Young's modulus, formation energy, volume per atom and bulk modulus in crystals of space group Cm that contain nitrogen

The Young's modulus, formation energy, volume per atom and bulk modulus of 18 crystals of space group Cm that contain nitrogen were calculated with SevenNet-l3i5, using SevenNet, and are collected in the table.

```
crystal,Young's modulus (GPa),formation energy (eV/atom),volume per atom (Å³),bulk modulus (GPa)
Ta3Nb4VN8,415.89,-1.0880,10.838,305
TaNb2CN2,401.06,-0.7826,11.244,294
Zr2HfTiN4,331.89,-1.6517,11.556,257
ZrTa2CN2,255.45,-0.8971,12.563,247
ScAlGa2N4,243.91,-0.7871,9.943,207
Sc3Al2InN6,233.14,-1.2424,10.806,192
Sc4Al3GaIn2N10,230.92,-1.0166,10.758,203
Sc4AlGa3In2N10,212.90,-0.8088,11.050,196
Al5GaPN5,197.19,-0.9985,12.035,160
Hf2SiGe3N8,187.69,-0.5658,11.185,202
ScAlGa2In2N6,161.16,-0.6140,13.352,148
ScAlIn2N4,140.87,-0.6921,14.162,139
Sc2AlGaIn2N6,137.84,-0.8242,13.779,141
La4B2N2O3,126.41,-2.1157,14.566,126
Y4AlGaN6,101.69,-1.2655,15.650,114
AlGa5P3N3,97.87,-0.3210,15.499,84
Ga5SbAsPN2,57.70,-0.0735,18.401,64
Ga5Sb2PN2,34.92,0.0117,19.252,56
```

The volume per atom ranges from 9.943 Å³ for ScAlGa2N4 to 19.252 Å³ for Ga5Sb2PN2. Across the table, Young's modulus and volume per atom tend to run in opposite directions: crystals with a higher Young's modulus mostly have a smaller volume per atom.

Comparing TaNb2CN2 with Sc4Al3GaIn2N10 gives a counterexample. The Young's modulus of TaNb2CN2 (401.06 GPa) exceeds that of Sc4Al3GaIn2N10 (230.92 GPa), while the volume per atom of TaNb2CN2 (11.244 Å³) is larger than that of Sc4Al3GaIn2N10 (10.758 Å³). A similar departure occurs for ZrTa2CN2 and Sc4AlGa3In2N10. Although ZrTa2CN2 has the higher Young's modulus (255.45 GPa, compared with 212.90 GPa for Sc4AlGa3In2N10), the volume per atom of ZrTa2CN2 is larger, at 12.563 Å³ against 11.050 Å³. The 4 crystals that contain phosphorus have a mean volume per atom of 16.297 Å³, the others one of 12.247 Å³.